Calculated density and volume per atom of crystals of space group P4/mmm that contain oxygen

For this report I calculated the density and volume per atom of 14 crystals of space group P4/mmm that contain oxygen with PET-OMAD-S, using UPET, and the results are collected in the table. The column with the mean atomic mass only depends on the formula, so it is not a calculated result.

\begin{tabular}{lrrr}
\hline
crystal & density (g/cm³) & volume per atom (Å³) & mean atomic mass (u) \\
\hline
CsNb2TlO7 & 6.21 & 15.45 & 57.74 \\
RbLaTa2O7 & 6.84 & 15.41 & 63.48 \\
BaHf2PbO6 & 9.39 & 14.10 & 79.75 \\
ZrNbPb2O6 & 8.42 & 13.70 & 69.45 \\
KLaSn2O6 & 6.29 & 13.51 & 51.14 \\
Sr2HfTiO6 & 6.48 & 12.75 & 49.76 \\
Sr3ZrTi2O9 & 5.22 & 12.59 & 39.59 \\
BaSr2Ti3O9 & 5.52 & 12.03 & 40.01 \\
ScAlBi2O6 & 8.24 & 11.81 & 58.59 \\
Sr2TiRuO6 & 5.91 & 11.80 & 42.02 \\
MgCdO2 & 6.06 & 11.55 & 42.18 \\
CaCuO2 & 4.90 & 11.48 & 33.91 \\
SrAl2SnO6 & 5.78 & 10.23 & 35.63 \\
LiMg14SbO16 & 3.82 & 9.84 & 22.65 \\
\hline
\end{tabular}

At the top of the range for volume per atom is CsNb2TlO7 with 15.45 Å³, and at the bottom is LiMg14SbO16 with 9.84 Å³. As far as I can see, the mean atomic mass tends to be higher where the volume per atom is larger, with some exceptions.

An example that breaks the pattern is CsNb2TlO7 compared with ZrNbPb2O6. Its volume per atom (15.45 Å³) is larger than that of ZrNbPb2O6 (13.70 Å³), and still its mean atomic mass (57.74 u) is lower than the 69.45 u of ZrNbPb2O6. Sr2HfTiO6 and ScAlBi2O6 also do not follow the pattern. With 12.75 Å³, Sr2HfTiO6 has the larger volume per atom of the two (ScAlBi2O6 has 11.81 Å³), but its mean atomic mass is lower: 49.76 u for Sr2HfTiO6 and 58.59 u for ScAlBi2O6.